Table of band gaps for crystals that contain tellurium

For 8 crystals that contain tellurium, we calculated the band gaps with optB88-vdW in CP2K 2026.2, and the results are listed in the table. Keep in mind that the structures were not relaxed with the same method: the relaxation was done with r2SCAN+D3(BJ). The mean atomic mass in the table is not a calculated result. It follows directly from the chemical formula.

<table>
<tr><th>crystal</th><th>structure</th><th>band gap (eV)</th><th>mean atomic mass (u)</th></tr>
<tr><td>Bi3SbTe6</td><td>Pm</td><td>0.39</td><td>151.4</td></tr>
<tr><td>W3MoTe4Se4</td><td>Cm</td><td>0.87</td><td>122.8</td></tr>
<tr><td>W2TeSe2S</td><td>Cm</td><td>0.83</td><td>114.2</td></tr>
<tr><td>In2TeSe</td><td>Cm</td><td>0.23</td><td>109.1</td></tr>
<tr><td>TiPtTeSe3</td><td>Pm</td><td>0.00</td><td>101.2</td></tr>
<tr><td>Mo2TeSe3</td><td>P-3m1</td><td>0.19</td><td>92.7</td></tr>
<tr><td>Sn4Te3SeS4</td><td>Pm</td><td>0.00</td><td>88.7</td></tr>
<tr><td>Ti4Te3SeS4</td><td>Pm</td><td>0.00</td><td>65.1</td></tr>
</table>

On the whole, band gap and mean atomic mass move in the same direction here. Crystals with a larger band gap mostly show a higher mean atomic mass. A counterexample is W3MoTe4Se4, which has a larger band gap than Bi3SbTe6 (0.87 eV against 0.39 eV) and still a mean atomic mass that is lower (122.8 u against 151.4 u).